The table covers 7 point defects in crystals that contain carbon. Each row gives the maximum atomic spin moment, change in volume per atom and distance to the site's neighbours as calculated with r2SCAN in the unnamed plane-wave code.

```
crystal    crystal structure                                           defect  max. spin moment of an atom (μB)  change in volume (%)  mean distance to neighbours (Å)
LaCO                    C2/m                       Gd-doped, cell of 24 atoms                             6.928                  -1.9                           2.3378
Mg2C            antifluorite                       Co-doped, cell of 48 atoms                             2.258                  -0.8                           2.3103
TaNbC2                  C2/m                       Cr-doped, cell of 32 atoms                             2.244                  -0.8                           2.1961
SiC                 wurtzite                       Li-doped, cell of 72 atoms                             0.363                   0.7                           2.0934
SnC                   P6_3mc  25% V, +0.8% biaxial strain in the (0001) plane                             0.929                  -4.9                           2.0671
ZrCdSeC                 P3m1                       Ta-doped, cell of 36 atoms                             0.134                  -0.8                           1.8658
Na2MgC2O6                R-3                        P-doped, cell of 44 atoms                             0.189                   7.2                           1.7584
```

There is a tendency for the maximum atomic spin moment to be larger where the distance to the site's neighbours is larger. Li-doped SiC and SnC with 25% V go against this: the distance to the site's neighbours of Li-doped SiC is larger (2.0934 Å against 2.0671 Å), yet its maximum atomic spin moment is smaller (0.363 μB against 0.929 μB). The distance to the site's neighbours ranges from 1.7584 Å for P-doped Na2MgC2O6 up to 2.3378 Å for Gd-doped LaCO.